Computed mean nearest-neighbour distance and density for crystals that contain germanium

For 8 crystals that contain germanium, we calculated the mean nearest-neighbour distance and density with r2SCAN+rVV10 in VASP, and the results are collected in the table below.

\begin{tabular}{lrrr}
\hline
crystal & structure & mean nearest-neighbour distance (Å) & density (g/cm³) \\
\hline
In2GeTe4 & R-3m & 2.9056 & 6.39 \\
InGeBi3Se7 & P3m1 & 2.8177 & 6.97 \\
Ge3Sn & P-6m2 & 2.4917 & 5.45 \\
TaSi3Ge4 & P-43m & 2.4376 & 5.11 \\
Pt6Si2Ge & P31m & 2.4263 & 15.97 \\
SiGe & Pmma & 2.3828 & 3.93 \\
Si2GeC & P-6m2 & 2.0754 & 2.81 \\
Si2GeO6 & C2 & 1.6310 & 3.30 \\
\hline
\end{tabular}

The density ranges from 2.81 g/cm³ for Si2GeC to 15.97 g/cm³ for Pt6Si2Ge. There is a clear tendency for the density to be higher in crystals whose mean nearest-neighbour distance is larger. Exceptions do occur. In2GeTe4 has a larger mean nearest-neighbour distance than Pt6Si2Ge (2.9056 Å against 2.4263 Å), yet its density is lower (6.39 g/cm³ against 15.97 g/cm³). The mean nearest-neighbour distance hardly distinguishes TaSi3Ge4 (2.4376 Å) from Pt6Si2Ge (2.4263 Å), but the density does, at 5.11 g/cm³ and 15.97 g/cm³.